The table below lists 9 crystals of space group P4/mmm with their density of states at the Fermi level and basal-plane Drude plasma energy. All values were calculated with PBEsol in the unnamed code.

| crystal | DOS at the Fermi level (states/eV per atom) | basal-plane Drude plasma energy (eV) |
|---|---|---|
| HfTiN2 | 0.39 | 7.97 |
| ZrTiN2 | 0.40 | 7.83 |
| ZrTaC2 | 0.28 | 6.27 |
| Zr2CN | 0.25 | 5.95 |
| ScTiN2 | 0.28 | 5.93 |
| Ti2CN | 0.31 | 5.79 |
| TiInN2 | 0.43 | 5.20 |
| ZrVC2 | 0.48 | 4.16 |
| ZrHfC2 | 0.14 | 3.25 |

Knowing the basal-plane Drude plasma energy of a crystal here does not tell you much about its density of states at the Fermi level. ZrVC2 has the highest density of states at the Fermi level of all entries (0.48 states/eV per atom), while ZrHfC2 has the lowest (0.14 states/eV per atom).